Below are 14 films with (100) faces with their electron affinity, ionisation energy and minimum direct gap. All values are calculated, with PW91 in SIESTA. Before the calculations, the crystal structures had been relaxed with PBEsol.

```json
[
  {"crystal": "AlIn2N3(100)", "crystal structure": "Cmc2_1", "film": "5.1 Å", "electron affinity (eV)": 4.24, "ionisation energy (eV)": 4.68, "minimum direct gap (eV)": 0.444},
  {"crystal": "Al3Ga2Sb5(100)", "crystal structure": "C2", "film": "9.7 Å", "electron affinity (eV)": 3.95, "ionisation energy (eV)": 4.48, "minimum direct gap (eV)": 0.545},
  {"crystal": "Si3C(100)", "crystal structure": "Pmn2_1", "film": "10.0 Å", "electron affinity (eV)": 4.29, "ionisation energy (eV)": 4.78, "minimum direct gap (eV)": 0.768},
  {"crystal": "GaIn4Sb5(100)", "crystal structure": "Imm2", "film": "9.1 Å", "electron affinity (eV)": 3.68, "ionisation energy (eV)": 4.47, "minimum direct gap (eV)": 0.793},
  {"crystal": "Sc3Ga2N5(100)", "crystal structure": "C2/m", "film": "9.0 Å", "electron affinity (eV)": 3.17, "ionisation energy (eV)": 4.07, "minimum direct gap (eV)": 0.945},
  {"crystal": "YSc2InN4(100)", "crystal structure": "I-4m2", "film": "11.6 Å", "electron affinity (eV)": 2.50, "ionisation energy (eV)": 3.50, "minimum direct gap (eV)": 1.000},
  {"crystal": "AlGa2P2N(100)", "crystal structure": "Imm2", "film": "3.6 Å", "electron affinity (eV)": 3.97, "ionisation energy (eV)": 5.09, "minimum direct gap (eV)": 1.125},
  {"crystal": "In3SbAs2(100)", "crystal structure": "I-4m2", "film": "4.4 Å", "electron affinity (eV)": 3.60, "ionisation energy (eV)": 4.79, "minimum direct gap (eV)": 1.197},
  {"crystal": "Si3GeSn2(100)", "crystal structure": "I-4m2", "film": "4.1 Å, H-capped", "electron affinity (eV)": 3.37, "ionisation energy (eV)": 4.86, "minimum direct gap (eV)": 1.491},
  {"crystal": "CsRbSe(100)", "crystal structure": "P4/nmm", "film": "5.7 Å", "electron affinity (eV)": 0.46, "ionisation energy (eV)": 2.48, "minimum direct gap (eV)": 2.022},
  {"crystal": "Li3PS4(100)", "crystal structure": "I-42m", "film": "8.3 Å", "electron affinity (eV)": 3.41, "ionisation energy (eV)": 5.50, "minimum direct gap (eV)": 2.104},
  {"crystal": "MgZnO2(100)", "crystal structure": "Pmn2_1", "film": "6.5 Å", "electron affinity (eV)": 3.32, "ionisation energy (eV)": 5.72, "minimum direct gap (eV)": 2.423},
  {"crystal": "YAlO3(100)", "crystal structure": "Pnma", "film": "5.3 Å", "electron affinity (eV)": 2.33, "ionisation energy (eV)": 5.73, "minimum direct gap (eV)": 3.401},
  {"crystal": "ZrO2(100)", "crystal structure": "P4_2/nmc", "film": "7.2 Å", "electron affinity (eV)": 2.40, "ionisation energy (eV)": 5.82, "minimum direct gap (eV)": 3.467}
]
```

No crystal here has an electron affinity above that of Si3C(100) (4.29 eV) or below that of CsRbSe(100) (0.46 eV). Crystals with a larger electron affinity mostly have a smaller minimum direct gap.

One deviation concerns Li3PS4(100) and YSc2InN4(100): with 3.41 eV against 2.50 eV, Li3PS4(100) has the larger electron affinity, yet its minimum direct gap, 2.104 eV, is larger than the 1.000 eV of YSc2InN4(100). The tendency likewise fails for In3SbAs2(100) and Sc3Ga2N5(100). With 3.60 eV, In3SbAs2(100) has the larger electron affinity of the two (Sc3Ga2N5(100): 3.17 eV), and still its minimum direct gap of 1.197 eV is larger than the 0.945 eV of Sc3Ga2N5(100).